# Computed volume per atom and band gap for crystals that contain zinc

Below are calculated values for 13 crystals that contain zinc. The table gives the volume per atom and band gap, computed with r2SCAN in VASP. Whether every crystal in this list can be made is not shown by these calculations. Some are known only on paper.

```
crystal       structure  volume per atom (Å³)  band gap (eV)
MgZn               Pmma                  17.2          0.000
Hf2Zn            I4/mmm                  19.4          0.000
ZnGaN2            P-4m2                  11.6          0.000
ThZnIr            P-62m                  20.5          0.000
ZnGeAs2            Ama2                  22.7          0.000
MgZn2       cubic Laves                  16.0          0.000
ZnPbSe2          P4/mmm                  24.6          0.000
Zn2PBr             P3m1                  24.0          0.276
ZnCd3TeSe3         P3m1                  28.8          1.001
Mg2ZnCdO4          P4mm                  10.6          1.184
MgZn2CdTe4         Pmm2                  31.4          1.724
CaZn3O4           I-42m                  13.1          1.915
ZnBeSe2           I-42d                  19.8          3.156
```

The volume per atom ranges from 10.6 Å³ for Mg2ZnCdO4 to 31.4 Å³ for MgZn2CdTe4. Across these crystals, the band gap says little about the volume per atom. The 3 crystals that contain selenium have a mean volume per atom of 24.4 Å³. The others have a mean of 18.6 Å³.